# Maximum atomic spin moment and density of states near the Fermi level for a set of films with (110) faces

This table collects maximum atomic spin moment and density of states near the Fermi level for 10 films with (110) faces, each calculated with RPBE in SIESTA. The crystal structures were relaxed beforehand with PBE.

\begin{tabular}{lrrrr}
\hline
crystal & crystal structure & film & max. spin moment of an atom (μB) & DOS within 0.2 eV of the Fermi level (states/eV per atom) \\
\hline
Cr3Se4(110) & C2/m & 10.5 Å & 3.48 & 0.344 \\
ZrCrRu2(110) & P4/mmm & 4.5 Å & 2.76 & 1.220 \\
FeNi(110) & P4mm & 7.1 Å & 3.10 & 1.070 \\
Fe2CoNi(110) & Pmmm & 8.2 Å & 2.92 & 1.160 \\
NiAu2Pd(110) & P4/mmm & 4.1 Å & 0.80 & 1.342 \\
CrAu4(110) & I4/m & 4.6 Å & 3.84 & 0.434 \\
MnZnPd2(110) & Pmmm & 9.0 Å & 4.32 & 0.371 \\
VCo2Si(110) & Heusler & 8.0 Å & 0.93 & 0.741 \\
VPtSi(110) & half-Heusler & 8.2 Å & 2.23 & 0.704 \\
Fe4Ni3(110) & C2/m & 3.9 Å & 2.94 & 1.051 \\
\hline
\end{tabular}

Crystals with a larger maximum atomic spin moment mostly have a lower density of states near the Fermi level. The trend does not hold for FeNi(110) and VPtSi(110). Although the maximum atomic spin moment of FeNi(110) is larger (3.10 μB versus 2.23 μB), its density of states near the Fermi level is higher (1.070 states/eV per atom versus 0.704 states/eV per atom). The mean density of states near the Fermi level is 1.156 states/eV per atom among the 4 crystals that contain nickel and 0.636 states/eV per atom among the others. At the top of the range in density of states near the Fermi level stands NiAu2Pd(110) with 1.342 states/eV per atom. At the bottom stands Cr3Se4(110) with 0.344 states/eV per atom.